## Results on formation energy and volume per atom for crystals of space group Pm that contain tin

This report covers 10 crystals of space group Pm that contain tin. Their formation energy and volume per atom were obtained from LDA calculations carried out in SIESTA and are given in the following table. The mean atomic mass is included for reference. It is obtained from the formula and does not depend on the calculations.

| crystal | mean atomic mass (u) | formation energy (eV/atom) | volume per atom (Å³) |
|---|---|---|---|
| GeSnSe2S2 | 68.90 | −0.3280 | 22.03 |
| Sn4TeSeS6 | 72.81 | −0.5041 | 23.25 |
| NiCu2Sn | 76.12 | −0.0219 | 13.00 |
| HfSnSe2S2 | 86.54 | −0.9701 | 23.06 |
| Cd2Sn2Se3S | 91.40 | −0.5035 | 23.39 |
| Ni3Ag3Sn2 | 92.14 | 0.0403 | 14.94 |
| Cu3Ag3Sn2 | 93.96 | 0.0575 | 15.66 |
| TaSn3Te3Se5 | 109.56 | −0.1820 | 26.56 |
| In3Ag3Sn2 | 113.19 | 0.0276 | 22.29 |
| Ag3Au3Sn2 | 143.99 | −0.0835 | 17.98 |

The values of volume per atom are bounded by those of TaSn3Te3Se5 and NiCu2Sn, at 26.56 Å³ and 13.00 Å³ respectively. A larger volume per atom is, for the most part, accompanied by a lower formation energy. The comparison of TaSn3Te3Se5 with HfSnSe2S2 runs against this tendency. Although the volume per atom of TaSn3Te3Se5 is larger, at 26.56 Å³ compared with 23.06 Å³, its formation energy of −0.1820 eV/atom is higher than the −0.9701 eV/atom of HfSnSe2S2. HfSnSe2S2 and Cd2Sn2Se3S have nearly the same volume per atom (23.06 Å³ and 23.39 Å³) but clearly different values of formation energy (−0.9701 eV/atom and −0.5035 eV/atom). Averaged over the 5 crystals that contain selenium, the volume per atom is 23.66 Å³. For the remaining crystals the mean is 16.77 Å³. It remains outside the scope of such calculations to show whether all these crystals can be made, and some are known only on paper.